The values of heat capacity at 300 K and shear modulus in this table are calculated, not measured. They come from PET-OMAD-S runs in UPET for 8 crystals of space group P4_2/mnm.

| crystal | isobaric heat capacity at 300 K (J/(K·mol of atoms)) | shear modulus (GPa) |
|---|---|---|
| AlAs | 22.23 | 17 |
| AlN | 15.52 | 92 |
| MgO | 18.47 | 34 |
| GaN | 18.09 | 83 |
| GaP | 22.17 | 35 |
| CdO | 21.43 | 15 |
| BeO | 13.31 | 115 |
| InP | 22.74 | 21 |

Crystals with a higher shear modulus mostly have a lower heat capacity at 300 K. The tendency has exceptions. Compare InP with CdO. The shear modulus of InP is higher, at 21 GPa versus 15 GPa. Its heat capacity at 300 K, at 22.74 J/(K·mol of atoms) versus 21.43 J/(K·mol of atoms), is higher all the same. The shear modulus ranges from 15 GPa for CdO to 115 GPa for BeO.